### Overview of mean nearest-neighbour distance and minimum direct gap for crystals that contain lead

This page gives calculated mean nearest-neighbour distance and minimum direct gap for 16 crystals that contain lead. The calculations were done in VASP 6.6.1 at the AM05 level.

```
crystal,structure,mean nearest-neighbour distance (Å),minimum direct gap (eV)
NbInPb2O6,Amm2,2.031,2.91
ScNbPb2O6,Amm2,2.027,2.78
PbZrO3,P4mm,2.126,2.66
ZrSnPb2O6,P4/mmm,2.210,2.44
NbInPb2O6,P4/mmm,2.152,1.70
InPb2SbO6,P4/mmm,2.156,1.42
Rb2PbO3,Cmcm,2.331,1.34
K2PbO3,Cmcm,2.269,1.18
NbGaPb2O6,P4/mmm,2.110,1.16
Sr2SnPbO6,I4/m,2.180,0.87
SnPb3Te4,C2/m,3.185,0.46
SnPbTe2,R-3m,3.174,0.29
Pb2SeS,R-3m,2.992,0.29
Pb3Te2S,I4/mmm,3.042,0.25
SnPb2SeS2,Cm,2.879,0.21
Pb2SeS,P4/mmm,3.013,0.18
```

Of all crystals in the table, SnPb3Te4 has the largest mean nearest-neighbour distance (3.185 Å) and ScNbPb2O6 the smallest mean nearest-neighbour distance (2.027 Å). There is a rough trend that the mean nearest-neighbour distance is smaller where the minimum direct gap is larger. ZrSnPb2O6 and NbGaPb2O6 do not follow this. The minimum direct gap of ZrSnPb2O6 is larger (2.44 eV versus 1.16 eV), but its mean nearest-neighbour distance of 2.210 Å is larger than the 2.110 Å of NbGaPb2O6.